Table of mean nearest-neighbour distance and surface energy for a set of films with (11-20) faces

This table brings together the mean nearest-neighbour distance and surface energy of 18 films with (11-20) faces. The numbers come from calculations with CHGNet 0.3.0 in the chgnet package.

```
crystal            crystal structure    film  mean nearest-neighbour distance (Å)  surface energy (J/m²)
SnPbTe2(11-20)                  R-3m   6.8 Å                               3.0890                  0.171
AuPd(11-20)                     R-3m   5.7 Å                               2.7512                  0.825
AgRu(11-20)                     R-3m   5.4 Å                               2.5519                  0.991
CoPt(11-20)                     R-3m   6.7 Å                               2.5400                  1.361
Cd2Hg2SeS3(11-20)               P3m1   4.3 Å                               2.4945                  0.100
AlGaSbP(11-20)                  P3m1   8.2 Å                               2.4250                  0.283
AlInP2(11-20)                    R3m   4.0 Å                               2.3754                  0.389
RbLaO2(11-20)                   R-3m   3.8 Å                               2.3604                  0.426
GaAlP2(11-20)                   P3m1   9.6 Å                               2.3543                  0.446
Zn2BeTeSe2(11-20)               P3m1   9.9 Å                               2.3419                  0.255
HfTaN2(11-20)                  P-6m2   9.0 Å                               2.1518                  1.079
Si3C(11-20)                     P3m1   8.4 Å                               1.9910                  0.687
YAlO3(11-20)                    R-3c  10.6 Å                               1.9540                  0.967
ZnCdO2(11-20)                    R3m   3.4 Å                               1.9190                  0.463
CoPdO2(11-20)                   R-3m   4.3 Å                               1.8919                  0.636
CrB2(11-20)                   P6/mmm   7.4 Å                               1.8675                  1.304
GeC(11-20)                      R-3m   6.5 Å                               1.7260                  0.399
AlBN2(11-20)                    P3m1   5.7 Å                               1.5407                 -0.028
```

Sorting by mean nearest-neighbour distance leaves the surface energy without a clear pattern. SnPbTe2(11-20) stands out with the largest mean nearest-neighbour distance in the table (3.0890 Å), and AlBN2(11-20) has the smallest mean nearest-neighbour distance (1.5407 Å).